Below you'll find the volume per atom, minimum direct gap and density of 10 crystals of three elements. Everything was calculated in SIESTA at the PBEsol level. The mean atomic mass is fixed by the formula alone and isn't an output of the calculations.

| crystal | structure | volume per atom (Å³) | mean atomic mass (u) | minimum direct gap (eV) | density (g/cm³) |
|---|---|---|---|---|---|
| ZrRuN2 | R-3m | 10.4 | 55 | 0.7 | 8.76 |
| Al4SbAs3 | P-43m | 24.7 | 57 | 0.7 | 3.82 |
| Cd6SeS5 | P3m1 | 25.5 | 76 | 0.8 | 4.96 |
| TiCdP2 | R3m | 22.8 | 56 | 0.9 | 4.04 |
| Al2GaAs3 | Imm2 | 23.3 | 58 | 1.4 | 4.15 |
| Mg2TeSe | P3m1 | 30.1 | 64 | 1.8 | 3.51 |
| Al5As2P3 | R3m | 21.6 | 38 | 2.1 | 2.90 |
| NaNbO3 | cubic perovskite | 12.3 | 33 | 2.3 | 4.41 |
| Sr2SnS4 | Ama2 | 26.4 | 60 | 2.4 | 3.79 |
| Al3Ga2N5 | R3m | 10.9 | 29 | 2.9 | 4.41 |

In most cases, a crystal with a higher mean atomic mass also has a larger volume per atom. One exception is ZrRuN2 against NaNbO3: ZrRuN2 has the higher mean atomic mass (55 u versus 33 u), but its volume per atom is smaller, 10.4 Å³ versus 12.3 Å³. The largest volume per atom in the table belongs to Mg2TeSe, at 30.1 Å³, and the smallest to ZrRuN2, at 10.4 Å³.